Here are 9 titanium-doped crystals together with their density of states near the Fermi level, substitution energy and distance to the site's neighbours. These values are calculated, not measured: the method is r2SCAN, and the program is the unnamed code.

<table>
<tr><th>crystal</th><th>crystal structure</th><th>defect</th><th>DOS within 0.4 eV of the Fermi level (states/eV per atom)</th><th>substitution energy (eV)</th><th>mean distance to neighbours (Å)</th></tr>
<tr><td>TaV2</td><td>cubic Laves</td><td>Ti-doped, cell of 24 atoms</td><td>1.374</td><td>0.72</td><td>2.58</td></tr>
<tr><td>Zr5Te4</td><td>I4/m</td><td>Ti-doped, cell of 27 atoms</td><td>0.648</td><td>0.53</td><td>2.94</td></tr>
<tr><td>AlRu</td><td>CsCl type</td><td>Ti-doped, cell of 32 atoms</td><td>0.623</td><td>−0.07</td><td>2.71</td></tr>
<tr><td>InSb</td><td>Cmcm</td><td>Ti-doped, cell of 24 atoms</td><td>0.455</td><td>0.51</td><td>3.10</td></tr>
<tr><td>Nb3S4</td><td>P6_3/m</td><td>Ti-doped, cell of 28 atoms</td><td>0.375</td><td>−0.70</td><td>2.65</td></tr>
<tr><td>Zr5Al2C3</td><td>R-3m</td><td>Ti-doped, cell of 30 atoms</td><td>0.311</td><td>0.18</td><td>2.17</td></tr>
<tr><td>NbB2</td><td>P6/mmm</td><td>Ti-doped, cell of 24 atoms</td><td>0.308</td><td>−1.22</td><td>2.41</td></tr>
<tr><td>HfTa4C5</td><td>R-3m</td><td>Ti-doped, cell of 40 atoms</td><td>0.278</td><td>0.22</td><td>2.24</td></tr>
<tr><td>Hf2CO</td><td>R-3m</td><td>Ti-doped, cell of 28 atoms</td><td>0.271</td><td>−0.07</td><td>2.29</td></tr>
</table>

The highest density of states near the Fermi level in the table belongs to Ti-doped TaV2 (1.374 states/eV per atom). The lowest belongs to Ti-doped Hf2CO (0.271 states/eV per atom). Now compare distance to the site's neighbours with density of states near the Fermi level. On the whole, the crystals with a larger distance to the site's neighbours are also the ones whose density of states near the Fermi level is higher. A departure from this is found for Ti-doped InSb and Ti-doped TaV2. Although the distance to the site's neighbours of Ti-doped InSb is larger (3.10 Å versus 2.58 Å), its density of states near the Fermi level is lower (0.455 states/eV per atom versus 1.374 states/eV per atom). Here is one more exception to the tendency. Compare Ti-doped Hf2CO (distance to the site's neighbours: 2.29 Å, density of states near the Fermi level: 0.271 states/eV per atom) with Ti-doped Zr5Al2C3 (distance to the site's neighbours: 2.17 Å, density of states near the Fermi level: 0.311 states/eV per atom). Of the two, Ti-doped Hf2CO has the larger distance to the site's neighbours, but its density of states near the Fermi level is lower. Splitting the table helps here. The 3 crystals that contain carbon average 0.287 states/eV per atom in density of states near the Fermi level, while the rest average 0.631 states/eV per atom.

The defect energies are for neutral defects, with atoms exchanged with the pure elements.